## The ionisation energy, band gap and electron affinity of single layers

The table collects calculated ionisation energy, band gap and electron affinity for 8 single layers. The method was LDA, and the program VASP.

```
crystal   ionisation energy (eV)  band gap (eV)  electron affinity (eV)
ZrHfSeS3                     6.1          0.550                     5.5
SbSBr                        6.0          0.530                     5.5
BiSBr                        6.8          1.551                     5.2
CrClO                        5.5          0.427                     5.0
CrCl3                        6.4          1.409                     5.0
As2Se3                       5.3          0.700                     4.6
TaReS4                       6.0          1.412                     4.5
Mg4I5Br3                     6.5          3.577                     2.9
```

Of all the crystals listed, Mg4I5Br3 has the largest band gap (3.577 eV) and CrClO the smallest (0.427 eV). By and large, ionisation energy and band gap rise together in this table, with a higher ionisation energy usually meaning a larger band gap. Not every pair fits, however. For SbSBr and As2Se3 the ionisation energy is 6.0 eV and 5.3 eV, and the band gap is 0.530 eV and 0.700 eV, so the higher ionisation energy here goes with the smaller band gap. Among the crystals listed, 3 contain bromine. Their band gap averages 1.886 eV, compared with 0.900 eV for the others.